The band gap and maximum atomic spin moment of crystals of space group P312

In the following table I have gathered the band gap and maximum atomic spin moment of 6 crystals of space group P312, which were obtained from r2SCAN+rVV10 calculations carried out in the unnamed code.

```
crystal   band gap (eV)  max. spin moment of an atom (μB)
KMnCuCl6           0.00                             3.885
KMnAgCl6           0.52                             3.058
KNaMnCl6           1.70                             2.982
KLiMnCl6           1.71                             2.984
SrMnTeO6           2.29                             2.629
SrMnWO6            2.48                             2.637
```

In most cases, the crystals with a larger maximum atomic spin moment are the ones whose band gap is smaller, so the two properties tend to change in opposite directions. Not all crystals fit this pattern, as the case of KLiMnCl6 and KNaMnCl6 shows: the maximum atomic spin moment of KLiMnCl6 is larger (2.984 μB against 2.982 μB), while its band gap is larger (1.71 eV against 1.70 eV).